**Point defects in crystals that contain indium: maximum gap near the Fermi level, distance to the site's neighbours, change in volume per atom and substitution energy**

The following table gives the maximum gap near the Fermi level, distance to the site's neighbours, change in volume per atom and substitution energy for 9 point defects in crystals that contain indium. The values are results of r2SCAN calculations run in the unnamed code.

| crystal | crystal structure | defect | max. gap near the Fermi level (eV) | mean distance to neighbours (Å) | change in volume (%) | substitution energy (eV) |
|---|---|---|---|---|---|---|
| Mg2InCuS4 | I-42m | Bi-doped, cell of 32 atoms | 0.5 | 2.7383 | 2.9 | 3.61 |
| InBiO3 | R3c | Ge-doped, cell of 40 atoms | 1.8 | 2.2963 | −0.2 | 1.07 |
| GaInHgTe4 | I-4 | Cd-doped, cell of 35 atoms | 1.1 | 2.8269 | −0.6 | 0.76 |
| In2CS | R3m | Ga-doped, cell of 52 atoms | 0.4 | 1.9432 | −0.8 | −0.41 |
| InGaZnO4 | R3m | Cr-doped, cell of 28 atoms | 1.6 | 2.0456 | −2.4 | −1.07 |
| Al3InN4 | P3m1 | Ge-doped, cell of 32 atoms | 1.5 | 1.9035 | 0.7 | 3.93 |
| ScInN2 | Pmn2_1 | O-doped, cell of 32 atoms | 1.7 | 2.1712 | 0.7 | −2.38 |
| MgInAg2F7 | Imma | Al-doped, cell of 44 atoms | 1.9 | 1.8164 | −2.8 | −4.33 |
| GaInN2 | Cm | C-doped, cell of 36 atoms | 0.4 | 2.0915 | 0.6 | 3.17 |

- Crystals with a higher substitution energy tend to have a larger change in volume per atom as well, although the relation is not strict.
- Against this tendency, Cd-doped GaInHgTe4 has a higher substitution energy than O-doped ScInN2 (0.76 eV and −2.38 eV) but a smaller change in volume per atom (−0.6 % and 0.7 %).
- The crystals Ge-doped Al3InN4 and Al-doped MgInAg2F7 mark the two ends of the range in substitution energy, with 3.93 eV and −4.33 eV, respectively.